# Crystals that contain hafnium: calculated formation energy and volume per atom

The table below lists the formation energy and volume per atom of 9 crystals that contain hafnium, calculated at the LAK level with VASP. The mean atomic mass is not a calculated result but follows directly from the chemical formula.

| crystal | structure | formation energy (eV/atom) | mean atomic mass (u) | volume per atom (Å³) |
|---|---|---|---|---|
| HfAlPd2 | I4/mmm | −0.7255 | 105 | 16.92 |
| HfTaSi2 | Pmmm | −0.2297 | 104 | 16.82 |
| HfTiSi2 | Cmmm | −0.3471 | 71 | 16.40 |
| Zr4HfN5 | I4/m | −1.8285 | 61 | 12.26 |
| HfWN2 | P-6 | −1.0635 | 98 | 11.77 |
| HfWN2 | P-6m2 | −0.9376 | 98 | 11.15 |
| HfW2C3 | P-3m1 | −0.1840 | 97 | 11.08 |
| HfTi4VN6 | P3m1 | −1.6713 | 42 | 10.00 |
| HfTiSi2O8 | Immm | −3.1199 | 34 | 9.73 |

Of all entries, HfAlPd2 shows the largest volume per atom, 16.92 Å³, and HfTiSi2O8 the smallest, 9.73 Å³. The mean atomic mass and the volume per atom tend to increase together, so that crystals whose mean atomic mass is higher mostly show a larger volume per atom. For HfWN2 (P-6m2) and HfTiSi2 the tendency does not hold. With 98 u, the mean atomic mass of HfWN2 (P-6m2) is higher than the 71 u of HfTiSi2, yet its volume per atom, 11.15 Å³, is smaller than 16.40 Å³. For the 4 crystals that contain nitrogen, the mean volume per atom amounts to 11.29 Å³, whereas the other crystals have a mean of 14.19 Å³.